For 7 films that contain titanium, the maximum atomic spin moment and mean nearest-neighbour distance were calculated with PBE using VASP. The values are given below.

```
crystal       crystal structure                     film  max. spin moment of an atom (μB)  mean nearest-neighbour distance (Å)
TiTaO4(010)                Cmmm                    3.4 Å                               0.8                                 1.97
Ti2W3(110)                    –  11 Å, Ti at the surface                               0.4                                 2.73
TiVO4(100)                 Cmmm                   13.0 Å                               1.0                                 1.85
TiBrCl(100)              P4/nmm                    4.6 Å                               1.7                                 2.57
TiAlFe2(110)                  –   8 Å, Ti at the surface                               1.5                                 2.49
TiTa(110)                     –   9 Å, Ti at the surface                               0.6                                 2.73
TiAlCo2(110)             P4/mmm                    4.2 Å                               0.0                                 2.42
```

Within this table, mean nearest-neighbour distance cannot be predicted from maximum atomic spin moment in any evident way.